The table lists band gap and mean nearest-neighbour distance for 10 crystals of space group C2, calculated with PBEsol in the unnamed plane-wave code. Unlike the other columns, the mean atomic mass comes from the formula alone.

| crystal | mean atomic mass (u) | band gap (eV) | mean nearest-neighbour distance (Å) |
|---|---|---|---|
| Cd2Sn2Sb3P | 107 | 0.00 | 2.6423 |
| Cd2Ge2Sb3P | 96 | 0.00 | 2.5149 |
| Cd2Si2Sb3P | 85 | 0.41 | 2.4601 |
| Si5Sn7 | 81 | 0.15 | 2.5382 |
| AlGaP2Se8 | 66 | 0.87 | 2.2599 |
| NbNiSi2Ge2 | 59 | 0.00 | 2.6101 |
| Si4Sn | 46 | 0.43 | 2.3991 |
| Cu3Si2GeP6 | 42 | 0.00 | 2.2523 |
| Sn3CO8 | 41 | 1.10 | 1.7631 |
| Ti2SiGeO8 | 27 | 4.09 | 1.7036 |

Cd2Sn2Sb3P has the largest mean nearest-neighbour distance in the table, 2.6423 Å. The smallest mean nearest-neighbour distance, 1.7036 Å, belongs to Ti2SiGeO8. Crystals with a higher mean atomic mass mostly have a larger mean nearest-neighbour distance. The trend does not hold for Cd2Si2Sb3P and NbNiSi2Ge2. With 85 u against 59 u, the mean atomic mass of Cd2Si2Sb3P is higher, while its mean nearest-neighbour distance, 2.4601 Å against 2.6101 Å, is smaller. Down the group, the mean nearest-neighbour distance grows steadily: Cd2Si2Sb3P 2.4601 Å, Cd2Ge2Sb3P 2.5149 Å, Cd2Sn2Sb3P 2.6423 Å.